**Surface energy and mean nearest-neighbour distance of films that contain chlorine from calculation**

The following table reports calculated surface energy and mean nearest-neighbour distance for 16 films that contain chlorine, obtained with PET-OMat-S+D3(BJ) in UPET 0.3.1.

| crystal | crystal structure | film | surface energy (J/m²) | mean nearest-neighbour distance (Å) |
|---|---|---|---|---|
| CuCl(110) | zinc blende | 11.2 Å | 0.10 | 2.25 |
| ZnCl2(100) | Pna2_1 | 6.4 Å | 0.24 | 2.26 |
| Hg2P3Cl(001) | C2/c | 15.0 Å | 0.74 | 2.42 |
| TiBrCl(100) | P4/nmm | 4.6 Å | 0.31 | 2.54 |
| LiAg3Cl4(100) | C2/m | 19.1 Å | 0.50 | 2.59 |
| LaCl3(0001) | P6_3/m | 4.4 Å | 0.26 | 2.80 |
| K3Na2Cl5(100) | Immm | 4.2 Å | 0.32 | 2.80 |
| K4NaCl5(100) | C2/m | 12.8 Å | 0.47 | 2.95 |
| BaCl2(010) | Pnma | 9.3 Å | 0.38 | 3.05 |
| KCl(110) | rock salt | 13.3 Å | 0.37 | 3.09 |
| K5BrCl4(11-20) | R-3m | 6.8 Å | 0.36 | 3.12 |
| RbKCl2(11-20) | R-3m | 11.3 Å | 0.34 | 3.13 |
| CsTlICl(110) | P4mm | 13.7 Å | 0.14 | 3.18 |
| RbCl(001) | rock salt | 16.3 Å | 0.19 | 3.29 |
| CsCl(110) | rock salt | 17.5 Å | 0.26 | 3.43 |
| Rb2ICl(110) | P4/mmm | 11.7 Å | 0.22 | 3.47 |

The mean nearest-neighbour distance ranges from 2.25 Å for CuCl(110) to 3.47 Å for Rb2ICl(110). We find no evident connection between the mean nearest-neighbour distance and the surface energy for this set of crystals.